### Crystals of space group C2/m: band gaps

In GPAW 26.7.0, with r2SCAN, the band gaps were calculated for 13 crystals of space group C2/m, and the table reports the results. Mean atomic masses in the table follow directly from the formulas and are not results of the calculations.

| crystal | band gap (eV) | mean atomic mass (u) |
|---|---|---|
| Si7Sn | 0.417 | 39.41 |
| LaSc4InN6 | 1.271 | 43.13 |
| Ta3Nb2C5 | 0.000 | 78.87 |
| Mg4HfSiO8 | 4.060 | 30.84 |
| HfTi2N3 | 0.000 | 52.71 |
| VWSi4 | 0.000 | 57.85 |
| Zr3HfN4 | 0.000 | 63.52 |
| TiSiO4 | 2.995 | 23.32 |
| HfNb2N3 | 0.000 | 67.72 |
| Zr2CoSi2 | 0.000 | 59.51 |
| Ba4NbInO8 | 2.853 | 63.22 |
| Si3GeO8 | 4.827 | 23.74 |
| ZrTiSn2S8 | 0.511 | 52.75 |

Crystals with a larger band gap mostly have a lower mean atomic mass. Compare Ba4NbInO8 and HfTi2N3. Although the band gap of Ba4NbInO8 is larger (2.853 eV against 0.000 eV), its mean atomic mass (63.22 u) is higher than the 52.71 u of HfTi2N3. The 4 crystals that contain oxygen have a mean band gap of 3.684 eV, the others one of 0.244 eV.